**Crystals of space group P-3m1: mean nearest-neighbour distance, density and formation energy**

We consider 14 crystals of space group P-3m1. Their mean nearest-neighbour distance, density and formation energy were calculated with SIESTA at the PW91 level and are listed below.

```
crystal	mean nearest-neighbour distance (Å)	density (g/cm³)	formation energy (eV/atom)
Cr2TeSe	2.7770	5.9	-0.2870
Mg3Sb2	2.9137	3.9	-0.3950
Li2SnN2	2.1344	5.0	-0.3952
Sc9InSn2B3	2.5211	4.3	-0.5907
Li2MnN2	1.9645	3.7	-0.6695
Cs2SiPbO4	2.4456	6.6	-1.2142
RbAgCl2	2.9613	3.9	-1.3150
CsAgCl2	3.0106	4.3	-1.3258
KAgCl2	2.9179	3.4	-1.3267
Sc2InN3	2.2732	5.7	-1.3970
Cs3Cd2PbF9	2.4718	5.5	-2.6585
Rb2SnF6	2.2493	4.1	-2.8430
Rb2ZrF6	2.2262	3.9	-3.7069
Cs2ZrF6	2.2682	4.4	-3.7348
```

Sorting the crystals by formation energy gives no recognizable order in the mean nearest-neighbour distance.

Some of these crystals exist only on paper, and calculations of this kind do not show whether all of them can be made.